### Table: maximum gap near the Fermi level and maximum atomic spin moment of point defects in crystals that contain gallium

The table below gives the maximum gap near the Fermi level and maximum atomic spin moment of 10 point defects in crystals that contain gallium, all calculated with PBE in VASP. I should mention that the crystal structures were relaxed beforehand with r2SCAN, not with the method used here.

```
crystal     crystal structure                                      defect  max. gap near the Fermi level (eV)  max. spin moment of an atom (μB)
Ga3AlN4                  P3m1                Al vacancy, cell of 31 atoms                                1.07                              0.50
Sc2GaIn2N5                 Cm   N vacancy (site 2 of 5), cell of 29 atoms                                1.16                              0.10
AlGa2InO6                  R3                  Hg-doped, cell of 40 atoms                                1.63                              0.18
Sc2AlGaO6                  Cm                  Cl-doped, cell of 40 atoms                                2.43                              0.31
GaBO3                    R-3c                  Ge-doped, cell of 40 atoms                                2.94                              0.34
Al3GaO6                    Cm                   N-doped, cell of 40 atoms                                3.07                              0.46
AlGa3O6                    R3                Al vacancy, cell of 39 atoms                                3.08                              0.42
AlGaO3                    R3c                Al vacancy, cell of 39 atoms                                3.60                              0.43
Mg2Al3GaO8               R-3m                Al vacancy, cell of 27 atoms                                3.82                              0.45
Lu3GaO6                   R-3  Ga vacancy (site 2 of 2), cell of 39 atoms                                3.83                              0.22
```

The maximum atomic spin moment does not follow the maximum gap near the Fermi level in any clear way in this set. The Al vacancy in Mg2Al3GaO8 and the Ga vacancy in Lu3GaO6 have almost the same maximum gap near the Fermi level (3.82 eV and 3.83 eV), but their maximum atomic spin moment differs clearly (0.45 μB against 0.22 μB).